For 8 crystals of three elements, we calculated the band gap, density, volume per atom and effective electron mass with PBE+D3, using CP2K. The results are collected in the table below.

```
crystal,structure,band gap (eV),density (g/cm³),volume per atom (Å³),electron mass (mₑ)
SnSiO4,F-43m,2.7,2.565,22.74,0.45
SiSn3C4,P-43m,1.8,6.087,14.74,0.51
AlInP2,Pmc2_1,1.5,3.655,23.14,0.28
Al4GaAs5,Imm2,1.5,3.933,23.31,0.10
ZnSnO3,C2/m,1.2,5.850,13.18,0.19
GaAlAs2,P-4m2,0.9,4.390,23.32,0.07
ZnCdTe2,R3m,0.7,5.647,31.83,0.06
LiSbTe2,R-3m,0.5,5.655,28.18,0.12
```

As a rule, the volume per atom tends to be smaller where the effective electron mass is larger. Compare SnSiO4 and ZnSnO3: SnSiO4 has a larger effective electron mass, 0.45 mₑ against 0.19 mₑ, and still its volume per atom of 22.74 Å³ is larger than the 13.18 Å³ of ZnSnO3. Splitting the table helps here: 3 crystals contain tin, with a mean effective electron mass of 0.38 mₑ, while the other crystals average 0.13 mₑ.